Density, mean nearest-neighbour distance and density of states near the Fermi level of crystals of space group I4mm

The density, mean nearest-neighbour distance and density of states near the Fermi level shown for the following 13 crystals of space group I4mm were obtained by calculation, with rev-vdW-DF2 as the method and CP2K 2026.2 as the code.

```
crystal,density (g/cm³),mean nearest-neighbour distance (Å),DOS within 0.2 eV of the Fermi level (states/eV per atom)
WSiGe,10.8,2.64,0.2
TiCu2AgW,10.6,2.70,0.9
TiTaCu2Ag,10.2,2.71,1.0
LaIrGe3,8.8,2.62,0.3
TiCu2AgMo,8.6,2.70,0.9
LaRhSn3,7.6,2.78,0.4
MoSiGe,7.4,2.64,0.2
LaGa3Rh,7.4,2.63,0.6
LaRhGe3,7.4,2.61,0.3
VSiGe,6.0,2.60,0.4
LaRhSi3,5.9,2.55,0.3
WMoO5,4.8,1.87,0.4
TaVSe5,4.0,2.36,0.7
```

On the whole, the density and the mean nearest-neighbour distance rise together: a higher density mostly goes with a larger mean nearest-neighbour distance. For WSiGe and LaRhSn3, the relation is reversed. The density of WSiGe is higher (10.8 g/cm³ against 7.6 g/cm³), but its mean nearest-neighbour distance is smaller (2.64 Å against 2.78 Å). LaIrGe3 and MoSiGe also run against the tendency: LaIrGe3 has the higher density (8.8 g/cm³ against 7.4 g/cm³), yet its mean nearest-neighbour distance is smaller (2.62 Å against 2.64 Å). The largest mean nearest-neighbour distance in the table belongs to LaRhSn3, at 2.78 Å, and the smallest to WMoO5, at 1.87 Å. The mean nearest-neighbour distance grows steadily as one element is replaced by the next heavier member of its group (LaRhSi3 2.55 Å, LaRhGe3 2.61 Å, LaRhSn3 2.78 Å).